This table collects calculated band gaps for 16 crystals that contain tin, obtained with mBJ in VASP 6.6.1. The geometries used here come from an earlier relaxation with r2SCAN. The mean atomic mass column is derived from the formula, not from the calculations.

| crystal | mean atomic mass (u) | band gap (eV) |
|---|---|---|
| K2SnPbF6 (P4/mmm) | 51.8 | 3.18 |
| Zn2SiSnO6 (R3) | 37.4 | 4.32 |
| Cd2GeSnAs4 (I-4) | 89.5 | 0.44 |
| Sn7Te3Se3S (Cm) | 105.9 | 0.20 |
| NbSn2BiO6 (Amm2) | 63.5 | 3.17 |
| Ge4Sn4Te7Se (Cm) | 108.6 | 0.55 |
| Sr2SnPbO6 (I4/m) | 59.7 | 1.86 |
| BaHf2SnO6 (Pmm2) | 70.9 | 3.96 |
| Sr2ZrSnO6 (P4/mbm) | 48.1 | 4.36 |
| SrTi2SnO6 (P4/mmm) | 39.8 | 1.86 |
| SnPbTeSe (P4/mmm) | 133.1 | 0.00 |
| CaSnO3 (cubic perovskite) | 41.4 | 3.35 |
| TiSn3S8 (R-3m) | 55.0 | 1.32 |
| Sn2Sb2Te3S2 (Cm) | 103.1 | 0.23 |
| Si3SnO8 (C2/m) | 27.6 | 4.94 |
| BaHf2SnO6 (P4/mmm) | 70.9 | 3.93 |

A higher mean atomic mass mostly goes with a smaller band gap in this table. BaHf2SnO6 (Pmm2) and SrTi2SnO6 are one exception to this tendency: BaHf2SnO6 (Pmm2) has the higher mean atomic mass (70.9 u against 39.8 u), yet its band gap is larger (3.96 eV against 1.86 eV).